Below: electron affinity, ionisation energy and minimum direct gap for 9 films with (11-20) faces, as calculated with HSE06@PBE in GPAW 26.7.0. Before these runs, the structures had been relaxed using PBEsol.

```
crystal	crystal structure	film	electron affinity (eV)	ionisation energy (eV)	minimum direct gap (eV)
Al3SbAs2(11-20)	P3m1	6.2 Å	4.82	5.5	0.7
GeS(11-20)	R3m	11.3 Å	3.83	5.1	1.3
Al2CS(11-20)	P3m1	5.2 Å	3.41	5.0	1.6
AlInO3(11-20)	R3c	5.2 Å	4.52	7.7	3.1
LiInS2(11-20)	R3m	5.6 Å	3.38	6.6	3.3
MgCdSeS(11-20)	P3m1	6.3 Å	3.44	6.8	3.3
ZnS(11-20)	P6_3mc	7.6 Å	3.13	7.0	3.9
LaAlH6(11-20)	R-3m	6.4 Å	2.44	5.9	3.9
MgBeO2(11-20)	P3m1	7.5 Å	1.64	6.7	5.0
```

The largest electron affinity in the table was found for Al3SbAs2(11-20), at 4.82 eV. The smallest electron affinity was that of MgBeO2(11-20), at 1.64 eV. The table showed a tendency for the electron affinity to be smaller in crystals whose minimum direct gap was larger. One case ran the other way: AlInO3(11-20), with the larger minimum direct gap (3.1 eV against 1.3 eV for GeS(11-20)), had an electron affinity of 4.52 eV, larger than the 3.83 eV of GeS(11-20).